Fermi velocity and volume per atom of crystals of four elements

This table shows the Fermi velocity and volume per atom of 6 crystals of four elements. None of the values is measured: all were calculated in Quantum ESPRESSO with PBE.

```
crystal,structure,mean Fermi velocity (×10⁵ m/s),volume per atom (Å³)
NbAlCoNi,P4mm,3.242,13.01
CdSnTeS,P4/mmm,7.397,27.16
ZnCdFeNi,Pmm2,3.397,14.33
ZnPbAsP,R3m,4.654,26.21
TiAlPtW,P4mm,3.388,15.53
GaBSbAs,P3m1,7.780,20.44
```

If we compare the volume per atom with the Fermi velocity, we see a general tendency for a larger volume per atom to come with a higher Fermi velocity. The tendency is not without exceptions. Compare CdSnTeS with GaBSbAs: the volume per atom of CdSnTeS, 27.16 Å³, is larger than the 20.44 Å³ of GaBSbAs, and yet the Fermi velocity of CdSnTeS, 7.397 ×10⁵ m/s, is lower than that of GaBSbAs, 7.780 ×10⁵ m/s. The volume per atom ranges from 13.01 Å³ for NbAlCoNi to 27.16 Å³ for CdSnTeS.